The values in the table were obtained from PBE+D3(BJ) calculations in VASP and cover the formation energies of 11 crystals of space group Cm. No calculation was needed for the mean atomic mass, which followed from the formula.

```
crystal      mean atomic mass (u)  formation energy (eV/atom)
Nb2PdS3O3                    48.5                     -1.3910
Hf3TeSe5                    117.5                     -1.2435
HfSnSeS3                     78.7                     -0.9918
Re2WMo2S10                   71.3                     -0.7681
ScInTe3                     108.5                     -0.6817
Ga2SeS                       62.6                     -0.6343
PtW2Se2S4                    94.3                     -0.4927
FeSbS4                       51.0                     -0.2528
GaSb3Te2Se4                 100.6                     -0.2488
In3BiTe5Se                  127.0                     -0.2386
AsP3                         42.0                      0.0431
```

The formation energy ranged from -1.3910 eV/atom for Nb2PdS3O3 to 0.0431 eV/atom for AsP3, so these two crystals had the lowest and the highest formation energy in the set. In this table, the formation energy and the mean atomic mass showed no clear relation. For FeSbS4 and GaSb3Te2Se4, the formation energy was almost the same (-0.2528 eV/atom and -0.2488 eV/atom), while the mean atomic mass was clearly different (51.0 u and 100.6 u).